Here are 12 films that contain gallium. The columns show ionisation energy, electron affinity and band gap. These are calculated values. The method is PBEsol+D3, and the program is GPAW. The structures came from an earlier relaxation. That relaxation used r2SCAN.

| crystal | crystal structure | film | ionisation energy (eV) | electron affinity (eV) | band gap (eV) |
|---|---|---|---|---|---|
| Ga2O3(0001) | R-3c | 6.7 Å | 6.969 | 3.902 | 3.066 |
| GaInS3(11-20) | R3c | 6.4 Å | 6.068 | 4.947 | 1.122 |
| GaAlN2(010) | Cm | 7.9 Å | 5.743 | 3.518 | 2.225 |
| GaAgSe2(110) | I-42d | 6.3 Å | 5.718 | 4.168 | 1.550 |
| GaInP2(11-20) | P3m1 | 6.0 Å | 5.565 | 4.469 | 1.096 |
| GaAgO2(11-20) | R-3m | 9.0 Å | 5.255 | 4.569 | 0.686 |
| Ga5As3P2(100) | Imm2 | 5.9 Å | 5.230 | 4.909 | 0.321 |
| Al2GaAs3(11-20) | P3m1 | 8.0 Å | 5.174 | 4.058 | 1.116 |
| AlGa4As4P(100) | Imm2 | 6.0 Å | 5.167 | 4.830 | 0.337 |
| Ga2InSbAs2(100) | Imm2 | 4.2 Å | 4.954 | 3.619 | 1.335 |
| Al2GaN3(11-20) | P-3m1 | 5.8 Å | 4.688 | 4.418 | 0.270 |
| AlGa4Sb5(100) | Imm2 | 8.7 Å | 4.649 | 3.994 | 0.655 |

Among these crystals, Ga2O3(0001) has the highest ionisation energy. AlGa4Sb5(100) has the lowest one. There is a trend here. Where the ionisation energy is higher, the band gap is mostly larger as well. Not every pair fits. GaAgO2(11-20) has the higher ionisation energy, 5.255 eV compared with 4.954 eV for Ga2InSbAs2(100). Its band gap, 0.686 eV, is smaller than the 1.335 eV of Ga2InSbAs2(100). Consider the crystals that contain aluminium. There are 5 of them. On average their ionisation energy is 5.084 eV, against 5.680 eV for the others.